Here are the calculated minimum direct gaps for 6 crystals that contain tantalum, obtained with SCAN in VASP. The structures used here were relaxed beforehand with PBEsol. The mean atomic masses are taken from the formulas and were not calculated.

```
crystal          minimum direct gap (eV)  mean atomic mass (u)
Mg4Ta2O9 (P3c1)                     4.77                 40.21
LiTaO3 (P4/mbm)                     3.14                 47.18
LiTaO3 (Cmcm)                       4.18                 47.18
Mg4Ta2O9 (P-3)                      0.90                 40.21
Ta2O5 (Pmmn)                        3.20                 63.13
TaO2F (P4/mmm)                      2.88                 57.99
```

I see no clear link between the mean atomic mass and the minimum direct gap here. Mg4Ta2O9 (P3c1) has the largest minimum direct gap in the table (4.77 eV). The smallest minimum direct gap belongs to Mg4Ta2O9 (P-3) (0.90 eV).